Calculations with BLYP+D3(BJ) in VASP 6.6.1 gave the density and volume per atom of the 10 crystals of two elements in this table.

```
crystal,density (g/cm³),volume per atom (Å³)
GaSb (I-4m2),6.69,23.76
HfSi2 (Cmcm),8.15,15.94
ZrO2 (P4_2/nmc),5.98,11.40
BiS (CsCl type),8.74,22.89
TaN (WC type),14.97,10.81
AuW (zinc blende),13.05,24.23
W2C (CdI2 type),16.84,12.48
TaTe (CsCl type),13.21,19.40
In2Au (antifluorite),9.60,24.60
MnAs (NiAs type),7.03,15.34
```

Across this table, volume per atom and density vary without a clear connection. For any crystal, density equals mean atomic mass over volume per atom. In u and Å³ this ratio, times 1.6605, is in g/cm³.